Each row of the table is one of 12 crystals of space group P-1 that contain oxygen. The columns give the formation energy, mean nearest-neighbour distance and lattice parameter b. All entries were obtained with SevenNet-l3i5+D3(BJ) in SevenNet.

| crystal | formation energy (eV/atom) | mean nearest-neighbour distance (Å) | b (Å) |
|---|---|---|---|
| Mg2B2O5 | -2.687 | 1.509 | 6.18 |
| Ca4HfSn3O12 | -2.664 | 2.129 | 5.72 |
| SiGeSn2O8 | -1.922 | 1.863 | 5.40 |
| Hf2N2O | -2.277 | 2.058 | 5.77 |
| Hf2SiSnO8 | -2.818 | 1.913 | 5.52 |
| Al2PO5 | -2.534 | 1.659 | 5.99 |
| K2AgAuO4 | -0.689 | 2.173 | 5.64 |
| In2PO5 | -1.914 | 1.777 | 6.42 |
| SiGe2SnO8 | -1.918 | 1.849 | 5.32 |
| Zr2HfTiO8 | -3.308 | 2.024 | 5.75 |
| ZrHfTi2O8 | -3.238 | 1.983 | 5.63 |
| Ca4Hf3SnO12 | -3.223 | 2.129 | 5.73 |

K2AgAuO4 has the highest formation energy of the table, -0.689 eV/atom. Zr2HfTiO8 has the lowest, -3.308 eV/atom. The mean nearest-neighbour distances and the formation energies of these crystals appear unrelated. Taken together, the 6 crystals that contain hafnium average -2.921 eV/atom in formation energy. The remaining crystals average -1.944 eV/atom.